### Degree of spin polarisation near the Fermi level and maximum atomic spin moment of crystals of space group Amm2 that contain platinum

For 6 crystals of space group Amm2 that contain platinum we calculated the degree of spin polarisation near the Fermi level and maximum atomic spin moment with PBEsol in GPAW, and the results are gathered in the table below. Unlike the other columns, the mean atomic mass comes straight from the formula rather than from the calculations.

| crystal | mean atomic mass (u) | degree of spin polarisation (%) | max. spin moment of an atom (μB) |
|---|---|---|---|
| Fe2Ni2Pd3Pt | 92.93 | 59.50 | 3.065 |
| Fe4Co2NiPt | 74.38 | 59.22 | 2.711 |
| Fe2Co2NiPt | 80.55 | 49.87 | 2.716 |
| Fe6CoPt | 73.64 | 40.24 | 2.708 |
| Co3Pd2PtSi3 | 74.33 | 39.25 | 0.502 |
| Mn2Fe5Pt | 73.02 | 14.22 | 2.362 |

The degree of spin polarisation near the Fermi level and the maximum atomic spin moment broadly move together here, with a higher degree of spin polarisation near the Fermi level typically paired with a larger maximum atomic spin moment. One exception to this is Fe4Co2NiPt, which has a higher degree of spin polarisation near the Fermi level than Fe2Co2NiPt (59.22 % against 49.87 %), yet its maximum atomic spin moment of 2.711 μB is smaller than the 2.716 μB of Fe2Co2NiPt. The 3 crystals that contain nickel have a mean degree of spin polarisation near the Fermi level of 56.20 %, while the others average 31.24 %.